Below are 14 crystals of three elements. For each one, the table shows the shear modulus, volume per atom and density that come out of our SevenNet-0 calculations in SevenNet.

| crystal | shear modulus (GPa) | volume per atom (Å³) | density (g/cm³) |
|---|---|---|---|
| Ta3NbN4 (C2) | 147 | 11.00 | 13.1 |
| Li2SnF6 (P-31m) | 34 | 11.35 | 4.0 |
| Ru4Si3Ge (R3) | 37 | 13.63 | 8.5 |
| IrMoO5 (Amm2) | 41 | 13.74 | 6.4 |
| WGeO5 (Pmc2_1) | 25 | 14.92 | 5.3 |
| AlCuAg (P3m1) | 21 | 15.19 | 7.2 |
| Nb3V3Ga2 (R32) | 53 | 15.66 | 7.6 |
| Al6CoPt3 (P3m1) | 34 | 15.67 | 8.5 |
| MnCoAs4 (P2/m) | 37 | 15.70 | 7.3 |
| Mg2Ni2Sn (P4/mbm) | 21 | 16.57 | 5.7 |
| K4TeO5 (P-1) | 18 | 17.71 | 3.4 |
| Pd3GePb2 (R-3m) | 13 | 19.69 | 11.3 |
| ScTlS2 (P6_3/mmc) | 17 | 23.45 | 5.6 |
| GaIn2As3 (P3m1) | 20 | 27.71 | 5.2 |

The table shows a clear tendency. Crystals whose shear modulus is higher mostly have a volume per atom that is smaller. One exception shows up with Nb3V3Ga2 and Li2SnF6: Nb3V3Ga2 has the higher shear modulus (53 GPa against 34 GPa), and still its volume per atom is larger, 15.66 Å³ against 11.35 Å³.